Using PET-OMat-S as implemented in UPET, we computed the volume per atom and bulk modulus of 14 crystals of three elements, and the table shows them side by side. The mean atomic mass column is read off the formula, not computed in the runs.

\begin{tabular}{lrrr}
\hline
crystal & volume per atom (Å³) & mean atomic mass (u) & bulk modulus (GPa) \\
\hline
FeCoNi6 (P4/mmm) & 10.9 & 58.37 & 174.23 \\
MgPb3Se4 (Pm-3m) & 28.2 & 120.22 & 48.92 \\
ZrHf3O8 (P2/m) & 12.8 & 62.89 & 207.00 \\
ZrNbSi2 (Pmmm) & 17.1 & 60.08 & 136.63 \\
Al2SbAs (C222) & 26.7 & 62.66 & 57.41 \\
Ni2AuSn (Cmcm) & 14.9 & 108.27 & 143.76 \\
Ca3SeS2 (P-6m2) & 24.6 & 43.89 & 52.92 \\
Ni6PtRu (Pmm2) & 11.9 & 81.04 & 198.35 \\
HfTaN (Pm) & 14.3 & 124.48 & 223.12 \\
ZnCd2Te3 (I-4m2) & 34.0 & 112.17 & 36.68 \\
TiCo2W (P4/mmm) & 13.1 & 87.39 & 212.38 \\
BiVO4 (P-4m2) & 11.4 & 53.99 & 197.87 \\
Ge2TeS (P4/mmm) & 24.0 & 76.23 & 51.78 \\
Fe2RuSn3 (Imma) & 18.7 & 94.81 & 99.26 \\
\hline
\end{tabular}

ZnCd2Te3 has the lowest bulk modulus in the set, 36.68 GPa, while that of HfTaN is the highest, at 223.12 GPa. Sorting the table by bulk modulus reveals a broad trend: crystals with a higher bulk modulus mostly have a smaller volume per atom. One pair that goes against it is HfTaN and FeCoNi6. Although HfTaN has the higher bulk modulus, 223.12 GPa compared with 174.23 GPa, its volume per atom of 14.3 Å³ is larger than the 10.9 Å³ of FeCoNi6.